For 14 crystals that contain scandium, the mean nearest-neighbour distance and band gap were calculated with PBE using VASP 6.6.1, and the results are given below.

| crystal | structure | mean nearest-neighbour distance (Å) | band gap (eV) |
|---|---|---|---|
| Sc2P3H3O9 | P6_3/m | 1.5497 | 4.63 |
| YScAl2N4 | P3m1 | 1.9718 | 2.09 |
| YSc2AlO6 | R3 | 2.0160 | 4.36 |
| ScNbB4 | Pmmm | 2.0169 | 0.00 |
| Sc2CuGeN4 | P-6m2 | 2.0334 | 0.00 |
| CaSc2ZrO6 | R3 | 2.0946 | 4.30 |
| ScGaIn3N5 | R3m | 2.1019 | 0.32 |
| Sc2C | R-3m | 2.2870 | 0.00 |
| ScAl3Ga4S12 | R3 | 2.4041 | 1.27 |
| ScCoSi | Pnma | 2.4584 | 0.00 |
| Sc2Ta2AlGa3Si4 | C2 | 2.6845 | 0.00 |
| Sc2ZnPt | Heusler | 2.8750 | 0.00 |
| ScNb | P-6m2 | 2.9401 | 0.00 |
| ScTaPb4 | F222 | 3.0211 | 0.00 |

At 3.0211 Å, ScTaPb4 showed the largest mean nearest-neighbour distance of the table. Sc2P3H3O9 showed the smallest mean nearest-neighbour distance, at 1.5497 Å. As a tendency, the mean nearest-neighbour distance was smaller for crystals with a larger band gap. Against this tendency, the mean nearest-neighbour distance of ScAl3Ga4S12 (2.4041 Å) was larger than that of ScNbB4 (2.0169 Å), even though its band gap was larger (1.27 eV against 0.00 eV).